# The minimum direct gap, volume per atom and density of crystals that contain nitrogen

The table below lists the minimum direct gap, volume per atom and density of 9 crystals that contain nitrogen. All values were calculated with LDA in SIESTA.

\begin{tabular}{lrrrr}
\hline
crystal & structure & minimum direct gap (eV) & volume per atom (Å³) & density (g/cm³) \\
\hline
Si3N4 & Fd-3m & 3.32 & 8.163 & 4.1 \\
YAl5N6 & P3m1 & 2.54 & 11.279 & 3.8 \\
ScAl2N3 & Immm & 2.19 & 9.155 & 4.3 \\
ScAl2InN4 & P2/m & 1.83 & 9.907 & 5.7 \\
Ti2SN2 & Cmc2\_1 & 1.50 & 16.782 & 3.1 \\
YScInN3 & Imm2 & 1.40 & 12.472 & 6.5 \\
Y2ScGaN4 & R3m & 1.25 & 12.044 & 6.0 \\
ZnSnN2 & Pna2\_1 & 0.39 & 13.178 & 6.7 \\
AlIn5N6 & P-4m2 & 0.20 & 14.398 & 6.6 \\
\hline
\end{tabular}

Crystals with a higher density mostly have a smaller minimum direct gap. Here is one case that does not fit: the density is 4.1 g/cm³ for Si3N4 and 3.1 g/cm³ for Ti2SN2, while the minimum direct gap is 3.32 eV for Si3N4 and 1.50 eV for Ti2SN2, so Si3N4 has the larger minimum direct gap of the two. The density runs from 3.1 g/cm³ for Ti2SN2 up to 6.7 g/cm³ for ZnSnN2.